# Table of crystals of space group P312 with their computed density, band gap, density of states near the Fermi level and mean nearest-neighbour distance

The table below lists 8 crystals of space group P312 with their density, band gap, density of states near the Fermi level and mean nearest-neighbour distance. All of these values come from PBE calculations run in VASP.

```
crystal	density (g/cm³)	band gap (eV)	DOS within 0.2 eV of the Fermi level (states/eV per atom)	mean nearest-neighbour distance (Å)
Ta6CN2	15.258	0.0	0.3	2.17
ScTiSO6	3.884	0.0	0.4	1.84
LaTiSO6	4.658	0.0	0.4	1.87
LuTiSO6	5.863	0.0	0.5	1.85
LuTiTeO6	6.525	0.0	0.5	2.03
YTiSO6	4.269	0.0	0.5	1.85
LuTiSeO6	6.174	0.0	0.5	1.97
LaTaVO6	6.332	0.0	0.7	2.01
```

If you scan the mean nearest-neighbour distance column, the top value belongs to Ta6CN2 with 2.17 Å and the bottom value to ScTiSO6 with 1.84 Å. The mean nearest-neighbour distance and the density mostly go up together here. Where the mean nearest-neighbour distance is larger, the density is usually higher too. Not every pair fits. For LaTiSO6 the mean nearest-neighbour distance is 1.87 Å and for LuTiSO6 it is 1.85 Å, so LaTiSO6 is ahead there. Its density, however, is lower: 4.658 g/cm³ for LaTiSO6, 5.863 g/cm³ for LuTiSO6. The mean nearest-neighbour distance increases steadily in LuTiSO6 1.85 Å, LuTiSeO6 1.97 Å, LuTiTeO6 2.03 Å, where one element steps down its group in the periodic table.